## Elastic constant C44 and bulk modulus of crystals of space group R3m

This table holds 10 crystals of space group R3m. Each row gives the elastic constant C44 and bulk modulus, calculated with MACE-MPA-0+D3(BJ) in MACE 0.3.16.

| crystal | C44 (GPa) | bulk modulus (GPa) |
|---|---|---|
| YSc3GaN5 | 119.9 | 198 |
| Ga2AsP | 36.6 | 81 |
| Al2AsP | 34.0 | 96 |
| CdPbSeS | 30.4 | 62 |
| Sb2Te2Se | 26.6 | 38 |
| Al2SbAs | 25.2 | 70 |
| MnBi2Te2Se2 | 23.1 | 41 |
| In2AsP | 20.1 | 65 |
| Ga4CdSb4S | 19.0 | 54 |
| MgZn4Te5 | 14.5 | 50 |

At the top of the elastic constant C44 scale stands YSc3GaN5, with 119.9 GPa. At the bottom stands MgZn4Te5, with 14.5 GPa. The table shows a trend. The bulk modulus is usually higher in crystals whose elastic constant C44 is higher. An exception is Sb2Te2Se against In2AsP. Its elastic constant C44 is higher (26.6 GPa against 20.1 GPa), yet its bulk modulus is lower (38 GPa against 65 GPa). Go down the group in the series Al2AsP 34.0 GPa, Ga2AsP 36.6 GPa, In2AsP 20.1 GPa. The elastic constant C44 goes up and down.